The table below lists the density and volume per atom of 15 crystals of space group P4/mmm, as calculated with PBE in CP2K 2026.2. The volumes from PBE are, as a rule, slightly larger than the measured values, which makes the densities slightly too low.

```
crystal     density (g/cm³)  volume per atom (Å³)
CuAu                 14.419                  15.0
NbWSiC                9.675                  13.6
FePd                  9.624                  14.0
TiRh                  8.310                  15.1
Ba3Zr2HfO9            6.701                  15.1
YPbPS                 6.053                  24.6
NaBiSe2               6.030                  26.8
ZrHfZn2O6             5.994                  13.8
Al4CuPt               5.912                  17.2
Tl2ICl                5.789                  41.0
GaP                   5.003                  16.7
Al3Cu                 3.977                  15.1
Sr2SbCl               3.898                  35.4
K2PtBr4               3.880                  36.2
Ca2SnPCl3             2.857                  27.9
```

- As a rule, though not without exceptions, the density is lower for those crystals whose volume per atom is larger.
- If NaBiSe2 is compared with Al3Cu, the tendency is seen to be reversed. The volume per atom of NaBiSe2 (26.8 Å³) is larger than that of Al3Cu (15.1 Å³), whereas its density (6.030 g/cm³) is higher than that of Al3Cu (3.977 g/cm³).
- For NaBiSe2, the mean atomic mass is 97.5 u, whereas for Al3Cu it is 36.1 u. This difference is large enough that NaBiSe2 is the denser crystal, even though each of its atoms occupies more volume.
- If CuAu is compared with TiRh, the values of volume per atom, 15.0 Å³ and 15.1 Å³, are seen to be close, while those of density, 14.419 g/cm³ and 8.310 g/cm³, are not.
- The 3 crystals that contain chlorine have a mean volume per atom of 34.8 Å³, whereas the mean for the others is 18.6 Å³.
- The volume per atom ranges from 13.6 Å³ for NbWSiC to 41.0 Å³ for Tl2ICl.